### Values of formation energies calculated for crystals of space group C2/m that contain carbon

The 18 crystals of space group C2/m that contain carbon in the table were treated with PBEsol in VASP, and their formation energies are given as calculated. The mean atomic mass is not a calculated result but follows directly from the chemical formula.

| crystal | mean atomic mass (u) | formation energy (eV/atom) |
|---|---|---|
| Sn6C5 | 70 | 1.131 |
| Si2GeC3 | 27 | 0.497 |
| Ge3C | 57 | 0.481 |
| Al8Ge3C3 | 34 | 0.159 |
| ZrAlW2C4 | 67 | -0.173 |
| Ta6MnCoC8 | 81 | -0.257 |
| CaCd2C3N6 | 32 | -0.289 |
| TaNb2C3 | 67 | -0.552 |
| Ti2VCrC4 | 31 | -0.585 |
| Zr2NbWC4 | 63 | -0.654 |
| ZrHf2WC4 | 85 | -0.762 |
| CaMg2C3N6 | 17 | -0.772 |
| TiTa3C4 | 80 | -0.775 |
| Y2C3N6 | 27 | -0.877 |
| ZrHf2C2N | 81 | -1.380 |
| Ti3CN2 | 31 | -1.637 |
| Zr2HfCN2 | 67 | -1.678 |
| Hf4CN3 | 96 | -1.786 |

Knowing the mean atomic mass of a crystal in this set says little about its formation energy. Sn6C5 has the highest formation energy in the table, at 1.131 eV/atom, and Hf4CN3 the lowest, at -1.786 eV/atom.